**Minimum direct gaps for a set of crystals that contain oxygen**

For this exercise I calculated the minimum direct gaps of 8 crystals that contain oxygen with revPBE, running GPAW 26.7.0, and collected the results in the table below. Before these calculations, I relaxed the crystal structures with a different method, PBE. I did not calculate the mean atomic mass. It comes directly from the chemical formula.

```
crystal,structure,minimum direct gap (eV),mean atomic mass (u)
YTaPb2O6,P4/mmm,1.76,78.0
PbTiO3,I4/mcm,1.61,60.6
NaLaSn2O6,I-42m,1.79,49.5
K2TaNbO6,P4mm,2.41,44.8
Mg2TiGeO6,R3,3.18,26.5
GeO2,P4_12_12,3.33,34.9
HfTiO4,P2/c,2.78,48.4
AlAgO2,R-3m,3.00,41.7
```

No crystal in the table has a minimum direct gap above that of GeO2 (3.33 eV) or below that of PbTiO3 (1.61 eV). As a rule, where the mean atomic mass is higher, the minimum direct gap is smaller. Among the exceptions I count YTaPb2O6 and PbTiO3. Here the crystal with the higher mean atomic mass, YTaPb2O6 (78.0 u against 60.6 u), has the larger minimum direct gap (1.76 eV against 1.61 eV).